Calculations with LMBJ, run in VASP 6.6.1, supply the minimum direct gaps of the 7 crystals that contain germanium in the table. The crystal structures rest on a relaxation with r2SCAN, carried out before the present calculations. The mean atomic mass does not come from the calculations but follows directly from the formula.

```
crystal                minimum direct gap (eV)  mean atomic mass (u)
Si2GeSnO8 (Cmmm)                           4.5                    31
GeC (P6_3mc)                               3.9                    42
HfGeO4 (I4_1/a)                            6.5                    53
NbRhGe (half-Heusler)                      1.0                    89
MgCu2GeTe4 (I-42m)                         0.5                    92
CdCu2GeTe4 (I-42m)                         0.4                   103
In2GeTe (I-42d)                            0.4                   107
```

The minimum direct gap and the mean atomic mass mostly move in opposite directions in this table. One exception involves HfGeO4 and Si2GeSnO8. Although HfGeO4 has the larger minimum direct gap, with 6.5 eV against 4.5 eV, its mean atomic mass of 53 u is higher than that of Si2GeSnO8, 31 u. Of the crystals in the table, 3 contain tellurium. Their mean minimum direct gap is 0.4 eV, against 4.0 eV for the remainder.